Table of crystals of space group R3: transverse speed of sound, shear modulus and Poisson's ratio

Below, the transverse speed of sound, shear modulus and Poisson's ratio of 16 crystals of space group R3 are shown. These values were obtained from MACE-MPA-0 calculations in MACE.

```
crystal       transverse speed of sound (km/s)  shear modulus (GPa)  Poisson's ratio
Pt3PO4F3                                 1.560                15.63             0.26
Pd4SeS7                                  1.703                16.42             0.38
Al3In3WO12                               2.118                27.77             0.42
CsLiBi2O6                                2.267                35.55             0.18
BaSrLaRuO6                               2.599                40.16             0.34
Sc2TiSbO6                                3.112                45.58             0.35
Li4TaV2BiO12                             2.955                48.71             0.28
V3FeSi4                                  3.171                53.11             0.35
Sc2SnPbO6                                2.951                54.87             0.32
MgCdSn2O6                                3.009                56.49             0.32
ScGa2BiO6                                2.881                56.97             0.31
Ni8Si7Ge                                 3.011                60.86             0.35
NaTa2AgO6                                2.980                70.12             0.28
AlGaIn2O6                                3.591                81.03             0.30
LuSc2AlO6                                3.904                86.14             0.28
Al3FeO6                                  5.162               112.03             0.27
```

Crystals with a higher transverse speed of sound mostly have a higher shear modulus as well. This is a tendency, not a strict rule. Against this tendency, the shear modulus of Sc2TiSbO6 (45.58 GPa) is lower than that of ScGa2BiO6 (56.97 GPa), although Sc2TiSbO6 has a higher transverse speed of sound (3.112 km/s against 2.881 km/s). Of all entries, the transverse speed of sound of Al3FeO6 is highest (5.162 km/s). That of Pt3PO4F3 is lowest (1.560 km/s).